## Calculated work function and density of states near the Fermi level of films with (110) faces

The work function and density of states near the Fermi level shown below were computed for 14 films with (110) faces using PBE in CP2K. All calculations start from crystal structures that were first relaxed with PBEsol.

| crystal | crystal structure | film | work function (eV) | DOS within 0.2 eV of the Fermi level (states/eV per atom) |
|---|---|---|---|---|
| Li2GaRh(110) | F-43m | 6.3 Å | 3.69 | 0.25 |
| Cr3Te4(110) | C2/m | 11.2 Å | 4.65 | 0.33 |
| SnSb(110) | rock salt | 12.9 Å | 4.36 | 0.42 |
| Al3NiRu(110) | I4mm | 6.5 Å | 4.79 | 0.46 |
| HfC(110) | rock salt | 4.9 Å | 3.67 | 0.48 |
| TiTaAlSi3(110) | – | 8 Å, Al at the surface | 4.43 | 0.50 |
| TaVC2(110) | P4/mmm | 8.6 Å | 3.94 | 0.56 |
| TiAl2Ag(110) | P4/mmm | 10.2 Å | 4.25 | 0.64 |
| ScTaAlGa(110) | Pmm2 | 9.4 Å | 4.35 | 0.77 |
| TaRe2(110) | I4/mmm | 11.1 Å | 4.87 | 0.88 |
| Ti3Co2NiSi3(110) | Amm2 | 5.2 Å | 4.14 | 0.95 |
| ZrHfZn(110) | I4mm | 9.1 Å | 4.17 | 1.04 |
| ScHfCu2(110) | P4/mmm | 9.0 Å | 3.78 | 1.07 |
| PtRh(110) | P4/mmm | 7.7 Å | 5.43 | 1.60 |

For these crystals, the density of states near the Fermi level and the work function appear to vary independently of one another.